## Table of elastic constant C12, Debye temperature, density and elastic constant C33 for crystals that contain aluminium

The following values of elastic constant C12, Debye temperature, density and elastic constant C33 were obtained from MACE-MPA-0 calculations in MACE 0.3.16 for 14 crystals that contain aluminium.

| crystal | C12 (GPa) | elastic Debye temperature (K) | density (g/cm³) | C33 (GPa) |
|---|---|---|---|---|
| AlGa4As5 (I-4) | 45 | 307.4 | 4.792 | 96.2 |
| AlIn2P3 (P3m1) | 55 | 332.8 | 3.944 | 142.0 |
| Sc2AlGa3P6 (P31m) | 46 | 334.2 | 3.112 | 108.4 |
| Al2FeCo4W (R-3m) | 188 | 383.8 | 9.068 | 423.4 |
| La2AlRuO6 (R-3) | 152 | 406.9 | 6.959 | 234.0 |
| ScAlBi2O6 (R-3) | 76 | 412.8 | 7.624 | 197.0 |
| Al2Co (CdI2 type) | 84 | 450.4 | 4.622 | 280.9 |
| Al3Fe4 (I4/mmm) | 111 | 480.2 | 5.708 | 175.9 |
| VAlN2 (P-4m2) | 111 | 489.5 | 3.990 | 238.0 |
| Mg2AlInO5 (P6_3/mmc) | 116 | 532.1 | 4.259 | 257.1 |
| Sc5Al2N7 (I-4m2) | 105 | 533.3 | 3.345 | 148.5 |
| Sr2TaAlO6 (P4/mmm) | 95 | 565.2 | 6.392 | 233.7 |
| NbAl5Co4 (P4/mmm) | 130 | 583.8 | 6.130 | 273.9 |
| Al2PN (P-4m2) | 79 | 590.4 | 2.782 | 178.4 |

The elastic constant C12 is highest for Al2FeCo4W, at 188 GPa, and lowest for AlGa4As5, at 45 GPa. The elastic constant C33 broadly follows the elastic constant C12: where the elastic constant C12 is higher, the elastic constant C33 is mostly higher too. The tendency does not hold for every pair. For La2AlRuO6, the elastic constant C12 is higher than for Al2Co (152 GPa and 84 GPa), but the elastic constant C33 is lower (234.0 GPa and 280.9 GPa). The tendency is also not followed by Sc5Al2N7 relative to ScAlBi2O6. At 105 GPa, the elastic constant C12 of Sc5Al2N7 is higher than that of ScAlBi2O6 (76 GPa), whereas the elastic constant C33 of Sc5Al2N7, at 148.5 GPa, is lower than that of ScAlBi2O6, at 197.0 GPa.

Whether all of these crystals can actually be made is not settled by calculations of this kind, and some exist only on paper.